What follows is a table of 10 silicon vacancies in crystals that contain carbon. The maximum shift of a host atom and outward shift of the neighbours given for each were calculated in LAMMPS 22 Jul 2025 with Tersoff.

| crystal | crystal structure | defect | max. shift of a host atom (Å) | mean outward shift of neighbours (Å) |
|---|---|---|---|---|
| Si5C3 | P-43m | Si vacancy (next to 4 Si), cell of 31 atoms | 0.1 | -0.09 |
| Si9C | R3m | Si vacancy (site 8 of 9), cell of 39 atoms | 0.1 | -0.12 |
| SiC | Imm2 | Si vacancy, +2.25% biaxial strain in the (110) plane, cell of 31 atoms | 0.3 | 0.28 |
| Si2C | Imm2 | Si vacancy (next to 2 C), cell of 29 atoms | 0.4 | 0.30 |
| Si5C | I-4m2 | Si vacancy (site 2 of 3), cell of 53 atoms | 0.5 | -0.35 |
| Si7C | C2/m | Si vacancy (site 1 of 7), cell of 31 atoms | 0.5 | 0.06 |
| Si3C | P3m1 | Si vacancy (next to 3 C), cell of 35 atoms | 0.5 | 0.54 |
| Si11C | Pm | Si vacancy (site 8 of 11), cell of 23 atoms | 0.5 | 0.34 |
| Si15C | Amm2 | Si vacancy (site 8 of 11), cell of 31 atoms | 0.6 | 0.39 |
| Si4C | C2/m | Si vacancy (site 2 of 4), cell of 29 atoms | 0.7 | -0.37 |

Between the outward shift of the neighbours and the maximum shift of a host atom no clear relation can be seen in this table.